# A comparison of change in volume per atom and substitution energy in point defects in crystals that contain arsenic

This section looks at 12 point defects in crystals that contain arsenic. For each of them, the change in volume per atom and substitution energy were calculated with PBE, using Quantum ESPRESSO 7.5.

| crystal | crystal structure | defect | change in volume (%) | substitution energy (eV) |
|---|---|---|---|---|
| Ga3In3As4P2 | C222 | C-doped, cell of 24 atoms | -4.02 | 3.015 |
| BeSnAs2 | R3m | Al-doped, cell of 28 atoms | -1.80 | -0.511 |
| AlAs | zinc blende | Sb-doped, cell of 32 atoms | 1.59 | 0.822 |
| In4AsN3 | P-43m | Sn-doped, cell of 32 atoms | 4.74 | 0.497 |
| KCu4As2 | R-3m | Sn-doped, cell of 28 atoms | 2.27 | 0.606 |
| Al2AsP | R3m | Cd-doped, cell of 32 atoms | 1.18 | 1.615 |
| Nb6AsP5 | Cm | Zr-doped, cell of 36 atoms | 0.84 | -0.342 |
| AsH4F | P6_3mc | O-doped, cell of 36 atoms | 1.48 | 1.481 |
| In6AsP5 | P3m1 | Ge-doped, cell of 36 atoms | 0.71 | 1.381 |
| InAs | zinc blende | Al-doped, cell of 32 atoms | -1.44 | -0.394 |
| GaIn3As2P2 | P-4m2 | Sn-doped, cell of 32 atoms | 2.25 | 0.910 |
| GaIn2As2P | P3m1 | Mg-doped, cell of 24 atoms | -1.25 | -0.039 |

The change in volume per atom ranges from -4.02 % for C-doped Ga3In3As4P2 up to 4.74 % for Sn-doped In4AsN3. No clear tendency links the substitution energy to the change in volume per atom in these results. A mean change in volume per atom of -1.01 % is found for the 3 crystals that contain gallium, while the other crystals have a mean of 1.06 %.

Here the defects carry no charge, and the energies assume that atoms are exchanged with the pure elements.